The 7 crystals of space group R3m that contain oxygen in this table are compared by band gap and effective electron mass. The calculations used PBEsol and were run in SIESTA. The structures used here come from an earlier relaxation with PBE. The mean atomic mass is not a calculated result. It follows directly from the chemical formula.

```json
[
  {"crystal": "HfSnPb2O6", "mean atomic mass (u)": 80.8, "band gap (eV)": 2.84, "electron mass (mₑ)": 0.35},
  {"crystal": "CaZnPt3O8", "mean atomic mass (u)": 63.0, "band gap (eV)": 1.32, "electron mass (mₑ)": 1.24},
  {"crystal": "Sc2Zn2CdO6", "mean atomic mass (u)": 39.0, "band gap (eV)": 1.31, "electron mass (mₑ)": 0.35},
  {"crystal": "CaMgPt3O8", "mean atomic mass (u)": 59.8, "band gap (eV)": 1.28, "electron mass (mₑ)": 1.13},
  {"crystal": "Zn2Al2CdO6", "mean atomic mass (u)": 35.7, "band gap (eV)": 0.75, "electron mass (mₑ)": 0.27},
  {"crystal": "Zn2In2CdO6", "mean atomic mass (u)": 51.7, "band gap (eV)": 0.44, "electron mass (mₑ)": 0.10},
  {"crystal": "Zn2Ga2CdO6", "mean atomic mass (u)": 43.5, "band gap (eV)": 0.42, "electron mass (mₑ)": 0.13}
]
```

The band gap is largest for HfSnPb2O6 (2.84 eV) and smallest for Zn2Ga2CdO6 (0.42 eV). In most of the table, where the effective electron mass is larger, the band gap is larger as well.

Compare CaMgPt3O8 (effective electron mass 1.13 mₑ, band gap 1.28 eV) with HfSnPb2O6 (effective electron mass 0.35 mₑ, band gap 2.84 eV). The effective electron mass is larger for CaMgPt3O8, but the band gap is smaller, contrary to the tendency. Of the crystals in the table, 4 contain cadmium. Their mean band gap is 0.73 eV, against 1.81 eV for the remaining crystals. The members of the series Zn2Al2CdO6 0.75 eV, Zn2Ga2CdO6 0.42 eV, Zn2In2CdO6 0.44 eV differ in a single element, taken from successive periods of one group. Their band gaps go up at some steps and down at others.